# The outward shift of the neighbours, density of states near the Fermi level and maximum shift of a host atom of aluminium vacancies from calculation

Listed in the table are the outward shift of the neighbours, density of states near the Fermi level and maximum shift of a host atom of 10 aluminium vacancies, computed with PBE using the VASP code.

| crystal | crystal structure | defect | mean outward shift of neighbours (Å) | DOS within 0.4 eV of the Fermi level (states/eV per atom) | max. shift of a host atom (Å) |
|---|---|---|---|---|---|
| TiAl3Ni2 | P-3m1 | Al vacancy (next to 6 Al and 6 Ni), cell of 23 atoms | -0.01 | 0.76 | 0.06 |
| AlPt3 | I4/mcm | Al vacancy, cell of 31 atoms | -0.02 | 0.65 | 0.06 |
| TiNbAl6 | C2/m | Al vacancy (next to 8 Al, 1 Nb and 3 Ti), cell of 23 atoms | -0.04 | 0.50 | 0.12 |
| Nb2AlC | P6_3/mmc | Al vacancy, −0.75% biaxial strain in the (0001) plane, cell of 31 atoms | -0.01 | 0.47 | 0.07 |
| Al12Mo | Im-3 | Al vacancy, cell of 25 atoms | -0.03 | 0.43 | 0.25 |
| Al6Cu | C2/m | Al vacancy (next to 10 Al and 2 Cu), cell of 27 atoms | -0.06 | 0.39 | 0.16 |
| Al8Cu3Rh | C2 | Al vacancy (site 4 of 4), cell of 35 atoms | -0.02 | 0.38 | 0.26 |
| Al3Ag | C2/m | Al vacancy (next to 3 Ag and 9 Al), cell of 35 atoms | -0.05 | 0.38 | 0.12 |
| Al5W | P6_322 | Al vacancy (site 2 of 3), cell of 35 atoms | -0.03 | 0.27 | 0.15 |
| Al3PN2 | P3m1 | Al vacancy (site 6 of 6), cell of 35 atoms | 0.45 | 0.09 | 0.45 |

- Crystals with a higher density of states near the Fermi level tend to have a smaller maximum shift of a host atom, although the trend is not strict.
- Not every pair follows this pattern. Compare the Al vacancy in Al12Mo and the Al vacancy in Al3Ag: the Al vacancy in Al12Mo has the higher density of states near the Fermi level, 0.43 states/eV per atom to 0.38 states/eV per atom, and still its maximum shift of a host atom, 0.25 Å, is larger than the 0.12 Å of the Al vacancy in Al3Ag.
- The density of states near the Fermi level is highest for the Al vacancy in TiAl3Ni2 (0.76 states/eV per atom) and lowest for the Al vacancy in Al3PN2 (0.09 states/eV per atom).